**Effective electron mass, effective hole mass and mean nearest-neighbour distance of crystals that contain lead**

This table holds calculated effective electron mass, effective hole mass and mean nearest-neighbour distance of 13 crystals that contain lead. Method: PBE, program: VASP.

| crystal | structure | electron mass (mₑ) | hole mass (mₑ) | mean nearest-neighbour distance (Å) |
|---|---|---|---|---|
| Na6PbO5 | I4mm | 0.321 | 3.252 | 2.27 |
| Sn2Pb4Sb2O13 | Imm2 | 0.299 | 3.190 | 2.10 |
| BaZr2PbO6 | Amm2 | 0.655 | 1.661 | 2.19 |
| Zn2Pb2TeS3 | P3m1 | 0.619 | 0.641 | 2.61 |
| Cd2Pb3SeS4 | R3m | 0.187 | 0.588 | 2.88 |
| Sr3Ti2PbO9 | P4/mmm | 0.296 | 0.565 | 2.15 |
| Cs2Pb2Cl5F | Amm2 | 0.325 | 0.307 | 2.89 |
| MgPb4Se4S | I4mm | 0.239 | 0.276 | 2.86 |
| Cs2Pb2Br3Cl3 | Amm2 | 0.256 | 0.274 | 3.08 |
| BaPbO2 | P4/mmm | 0.201 | 0.209 | 2.70 |
| Cs2Pb2I3Br3 | Pmm2 | 0.258 | 0.196 | 3.25 |
| K2SnPbICl5 | Pmmm | 0.256 | 0.145 | 3.03 |
| Pb2SeS | Fd-3m | 0.139 | 0.140 | 3.04 |

The mean nearest-neighbour distance is largest for Cs2Pb2I3Br3, at 3.25 Å, and smallest for Sn2Pb4Sb2O13, at 2.10 Å. A smaller effective hole mass is mostly found in crystals whose mean nearest-neighbour distance is larger. The trend fails for Cs2Pb2Cl5F against BaPbO2. Mean nearest-neighbour distance: 2.89 Å and 2.70 Å. Effective hole mass: 0.307 mₑ and 0.209 mₑ. So Cs2Pb2Cl5F has the larger mean nearest-neighbour distance, yet its effective hole mass is larger.